What follows is a table of longitudinal speed of sound, elastic constant C44 and volume per atom for 14 crystals that contain lithium, computed with UPET 0.3.1 at the PET-OMAD-S level.

```
crystal	structure	longitudinal speed of sound (km/s)	C44 (GPa)	volume per atom (Å³)
LiAg	I4_1/amd	3.63	36.85	15.51
LiMgSn	half-Heusler	3.65	11.96	21.47
Li2Ga5	P4/mbm	3.74	15.95	16.08
Li2TaNbSe6	R-3	3.88	41.72	20.76
Li2Ge5	P4/mbm	4.22	39.96	16.33
Li3Sb	Fm-3m	4.26	44.10	17.04
Li2HfF6	P-31m	4.60	45.50	10.92
KLiO	I4/mmm	4.81	4.95	19.50
Li2GaRh	F-43m	4.81	61.65	12.90
Li2NbF6	P-31m	5.18	41.34	10.77
LiBS2	I-42d	7.28	53.66	14.48
Li7NbO6	R3	7.53	74.56	9.15
LiGaC	half-Heusler	7.63	101.30	10.04
Li2O	antifluorite	9.10	56.59	8.00
```

The elastic constants C44 and volumes per atom in the table broadly move in opposite directions, so that a crystal with a higher elastic constant C44 usually has a smaller volume per atom. Set against Li2Ga5, Li2TaNbSe6 breaks the pattern: with 41.72 GPa its elastic constant C44 is higher than the 15.95 GPa of Li2Ga5, but with 20.76 Å³ its volume per atom is larger than the 16.08 Å³ of Li2Ga5. Li2TaNbSe6 and Li2NbF6 have nearly the same elastic constant C44, 41.72 GPa and 41.34 GPa, but clearly different volumes per atom, 20.76 Å³ and 10.77 Å³. Among the crystals listed, the highest elastic constant C44 belongs to LiGaC (101.30 GPa) and the lowest elastic constant C44 to KLiO (4.95 GPa).